# Crystals that contain niobium compared by densities of states near the Fermi level

The following table gives calculated densities of states near the Fermi level for 10 crystals that contain niobium. The calculations used PBE and were carried out in CP2K 2026.2. Before these calculations, all structures had been relaxed with PBEsol. The mean atomic mass follows from the formula, so it does not depend on the method used.

| crystal | mean atomic mass (u) | DOS within 0.2 eV of the Fermi level (states/eV per atom) |
|---|---|---|
| Ti2NbAl5 (P4/mmm) | 40.4 | 0.5 |
| NbO2 (I4_1/amd) | 41.6 | 0.2 |
| NbRuO4 (Cmmm) | 43.0 | 0.7 |
| Zr2Ti2NbN5 (Immm) | 44.1 | 0.4 |
| NbAlSe2O2 (Cmmm) | 51.6 | 0.4 |
| TaNbMoC3 (Imm2) | 67.6 | 0.4 |
| TaNb2N3 (Amm2) | 68.1 | 0.1 |
| NbVSe4 (Cmmm) | 76.6 | 0.8 |
| HfNbPb2O6 (Pmm2) | 78.2 | 0.3 |
| Hf3Nb (Pmm2) | 157.1 | 0.9 |

No clear trend links mean atomic mass to density of states near the Fermi level in this set of crystals. Whether all of these crystals can be made is not something these calculations show, and a few exist only on paper.